## Computed distance to the site's neighbours and change in volume per atom for a set of point defects in crystals that contain oxygen

For 12 point defects in crystals that contain oxygen, the distance to the site's neighbours and change in volume per atom were computed with optPBE-vdW. The program used was VASP 6.6.1. The table summarises the results.

<table>
<tr><th>crystal</th><th>crystal structure</th><th>defect</th><th>mean distance to neighbours (Å)</th><th>change in volume (%)</th></tr>
<tr><td>BaAl2O4</td><td>P6_322</td><td>25% Pb</td><td>2.234</td><td>8.7</td></tr>
<tr><td>BaFeO3</td><td>P6_3/mmc</td><td>Co-doped, cell of 30 atoms</td><td>1.930</td><td>0.0</td></tr>
<tr><td>WO3</td><td>P4/ncc</td><td>Te-doped, cell of 32 atoms</td><td>1.926</td><td>-1.3</td></tr>
<tr><td>SiO2</td><td>I-42d</td><td>6.25% Fe</td><td>1.796</td><td>0.5</td></tr>
<tr><td>InGaZnO4</td><td>R3m</td><td>Nb-doped, cell of 28 atoms</td><td>2.096</td><td>0.8</td></tr>
<tr><td>GeO2</td><td>Pbcn</td><td>Se-doped, cell of 24 atoms</td><td>2.296</td><td>9.2</td></tr>
<tr><td>SnO2</td><td>P4_2/mnm</td><td>Y-doped, cell of 24 atoms</td><td>2.230</td><td>3.4</td></tr>
<tr><td>La2BiO2</td><td>I4/mmm</td><td>N-doped, cell of 25 atoms</td><td>2.335</td><td>1.9</td></tr>
<tr><td>SrO</td><td>rock salt</td><td>Br-doped, cell of 32 atoms</td><td>2.875</td><td>4.3</td></tr>
<tr><td>ZnO</td><td>zinc blende</td><td>Fe-doped, cell of 32 atoms</td><td>1.975</td><td>0.4</td></tr>
<tr><td>MgO</td><td>rock salt</td><td>Ge-doped, cell of 54 atoms</td><td>2.255</td><td>1.9</td></tr>
<tr><td>CaWO4</td><td>I4_1/a</td><td>Mo-doped, cell of 24 atoms</td><td>1.795</td><td>-0.2</td></tr>
</table>

When we compare distance to the site's neighbours and change in volume per atom, we find that the two tend to rise together: a larger distance to the site's neighbours mostly goes with a larger change in volume per atom. The trend does not hold for N-doped La2BiO2 and BaAl2O4 with 25% Pb. Although the distance to the site's neighbours of N-doped La2BiO2 is larger (2.335 Å compared with 2.234 Å), its change in volume per atom of 1.9 % is smaller than the 8.7 % of BaAl2O4 with 25% Pb. The crystals Se-doped GeO2 and Ge-doped MgO agree closely in distance to the site's neighbours (2.296 Å against 2.255 Å) but differ markedly in change in volume per atom (9.2 % against 1.9 %).